# Crystals that contain aluminium: band gap and mean nearest-neighbour distance

The table lists the band gap and mean nearest-neighbour distance of 8 crystals that contain aluminium. All values were calculated with HISS in the unnamed code.

| crystal | band gap (eV) | mean nearest-neighbour distance (Å) |
|---|---|---|
| AlCu2BS4 (I-4) | 3.5 | 2.068 |
| AlGa2Ag3O6 (C2/m) | 3.2 | 1.973 |
| Al2Ga4As3P3 (P3m1) | 2.2 | 2.384 |
| Al2Ru (Fddd) | 0.8 | 2.549 |
| Hf3AlN (Cmcm) | 0.0 | 2.359 |
| Al2CuIr (Heusler) | 0.0 | 2.582 |
| Al2Cu (P2_1/m) | 0.0 | 2.582 |
| TiAl2 (Cmcm) | 0.0 | 2.731 |

As a rule, the mean nearest-neighbour distance is smaller where the band gap is larger. The rule is not strict. Compare Al2Ru and Hf3AlN. The band gap of Al2Ru is larger: 0.8 eV against 0.0 eV. But its mean nearest-neighbour distance is larger: 2.549 Å against 2.359 Å.

A calculated result says nothing about synthesis. Some of these crystals are known only on paper.